## Density, lattice parameter a and density of states near the Fermi level of crystals of space group Pm that contain silver

Using SIESTA, the density, lattice parameter a and density of states near the Fermi level of the 13 crystals of space group Pm that contain silver collected in this table were computed with PBEsol. As for the mean atomic mass, it is fixed by the formula and does not depend on the calculations.

```
crystal	density (g/cm³)	mean atomic mass (u)	a (Å)	DOS within 0.2 eV of the Fermi level (states/eV per atom)
Ni3Ag3Sn2	9.12	92	6.665	0.5
NiAg2Sn	9.86	98	5.393	0.4
LiAg5Pb2	10.33	120	5.305	0.3
LiAg5Sn2	8.97	98	5.149	0.3
Ag2PdSn	10.52	110	5.124	0.4
NiAg4PdSn2	10.31	104	5.070	0.4
NiCu3Ag2Sn2	9.58	88	5.026	0.4
LiAg5Ge2	8.66	86	5.000	0.3
In2Cu3Ag3	9.70	93	4.987	0.3
Al2Cu3Ag3	8.29	71	4.834	0.3
CoNi3Ag2Sn2	9.98	86	4.626	0.8
Ni3Ag2PdSn2	10.29	92	4.578	0.6
Ni2Cu3Ag	9.67	69	4.398	0.6
```

Crystals with a higher mean atomic mass tend to have a larger lattice parameter a as well. Compared with Ni3Ag3Sn2, NiAg4PdSn2 has a higher mean atomic mass (104 u vs. 92 u) and still a smaller lattice parameter a (5.070 Å vs. 6.665 Å), contrary to the trend. In LiAg5Ge2 5.000 Å, LiAg5Sn2 5.149 Å, LiAg5Pb2 5.305 Å, only one element changes, moving down its group, and the lattice parameter a goes up with each step. Of all entries, Ni2Cu3Ag has the smallest lattice parameter a at 4.398 Å, whereas Ni3Ag3Sn2 reaches 6.665 Å, the largest lattice parameter a listed.